Computed lattice parameter a and minimum direct gap of crystals with the spinel structure

Calculated with revTPSS in VASP, the lattice parameter a and minimum direct gap of 7 crystals with the spinel structure are collected in the table below.

| crystal | a (Å) | minimum direct gap (eV) |
|---|---|---|
| La2CdS4 | 11.746 | 1.20 |
| Y2CdS4 | 11.262 | 1.23 |
| In2CdS4 | 10.950 | 1.48 |
| Sc2CdS4 | 10.792 | 1.06 |
| Mg2SnO4 | 8.627 | 1.97 |
| Mg2GeO4 | 8.280 | 3.34 |
| Mg2SiO4 | 8.102 | 4.99 |

The largest minimum direct gap in the table belongs to Mg2SiO4 (4.99 eV), the smallest to Sc2CdS4 (1.06 eV). As a rule, a larger minimum direct gap goes with a smaller lattice parameter a in this table, though not in every case. Against the tendency, Y2CdS4 has a larger minimum direct gap than Sc2CdS4 (1.23 eV against 1.06 eV) and still a lattice parameter a that is larger, 11.262 Å against 10.792 Å. Minimum direct gap falls at each step along Mg2SiO4 4.99 eV, Mg2GeO4 3.34 eV, Mg2SnO4 1.97 eV, where one element moves down its group.